### Results for carbon interstitials: maximum shift of a host atom, density of states near the Fermi level and defect formation energy

For 11 carbon interstitials, the maximum shift of a host atom, density of states near the Fermi level and defect formation energy were calculated with r2SCAN, using VASP, and are collected in the table.

| crystal | crystal structure | defect | max. shift of a host atom (Å) | DOS within 0.4 eV of the Fermi level (states/eV per atom) | defect formation energy (eV) |
|---|---|---|---|---|---|
| TaC | rock salt | C interstitial, cell of 33 atoms | 0.347 | 0.273 | 7.1 |
| Cd | hcp | C interstitial, cell of 37 atoms | 0.219 | 0.301 | 4.0 |
| Zr2TiN3 | P2/m | C interstitial, cell of 25 atoms | 0.743 | 0.327 | 3.4 |
| TiSi | Pnma | C interstitial, cell of 33 atoms | 0.175 | 0.397 | 1.7 |
| Co | fcc | C interstitial, cell of 28 atoms | 0.096 | 0.844 | 1.7 |
| ZrTiH4 | C2/m | C interstitial, cell of 25 atoms | 0.162 | 0.352 | 1.6 |
| ScAl2 | cubic Laves | C interstitial, cell of 25 atoms | 0.293 | 0.442 | 1.6 |
| BaPtSi3 | I4mm | C interstitial, cell of 26 atoms | 0.458 | 0.313 | 1.3 |
| Ba3Ca | P6_3/mmc | C interstitial, cell of 25 atoms | 0.533 | 1.552 | 1.0 |
| CdPt3 | Cu3Au type | C interstitial, cell of 33 atoms | 0.071 | 0.735 | 0.9 |
| Ti8N5 | P-4m2 | C interstitial, cell of 27 atoms | 2.897 | 0.536 | -2.0 |

At the top of the range in defect formation energy stands the C interstitial in TaC with 7.1 eV. At the bottom stands the C interstitial in Ti8N5 with -2.0 eV. In general, the density of states near the Fermi level is lower where the defect formation energy is higher. Not all crystals follow this pattern. For the C interstitial in Co, the defect formation energy is 1.7 eV and thus higher than the 1.3 eV of the C interstitial in BaPtSi3, while the density of states near the Fermi level of the C interstitial in Co (0.844 states/eV per atom) is higher than that of the C interstitial in BaPtSi3 (0.313 states/eV per atom). Neutral defects are assumed throughout, with energies for atoms exchanged with the pure elements.